# Computed density, band gap and mean nearest-neighbour distance of crystals that contain carbon

For 11 crystals that contain carbon, we calculated the density, band gap and mean nearest-neighbour distance with r2SCAN+D3(BJ), using VASP. The results are given below. The mean atomic mass follows from the formula alone and does not depend on the calculations.

```
crystal	density (g/cm³)	band gap (eV)	mean nearest-neighbour distance (Å)	mean atomic mass (u)
Te2C (Pbcn)	4.24	0.99	1.905	89.07
Te2C (Pa-3)	4.11	1.45	1.905	89.07
SnC (P6_3/mmc)	4.76	0.25	2.058	65.36
GeC (Imm2)	4.63	0.00	1.753	42.32
Ti2CS2 (I4/mmm)	3.27	0.00	2.229	34.37
SeC2S2N2 (Pnma)	2.44	2.37	1.463	27.88
SiC (Imm2)	3.18	0.00	1.810	20.05
Si2CO6 (C2)	2.98	7.18	1.481	18.24
SiCN2 (Pmn2_1)	3.19	2.00	1.536	17.03
H4CSN2 (P2_12_12)	1.52	3.39	1.141	9.51
LiC (P6_3/mmc)	1.42	0.00	1.966	9.48
```

Crystals with a larger mean nearest-neighbour distance tend to have a smaller band gap. The trend does not hold for Te2C (Pbcn) and GeC. Although the mean nearest-neighbour distance of Te2C (Pbcn) is larger (1.905 Å compared with 1.753 Å), its band gap is larger, at 0.99 eV against 0.00 eV. Crystals that contain silicon, 3 in number, have a mean band gap of 3.06 eV, whereas the others have one of 1.06 eV.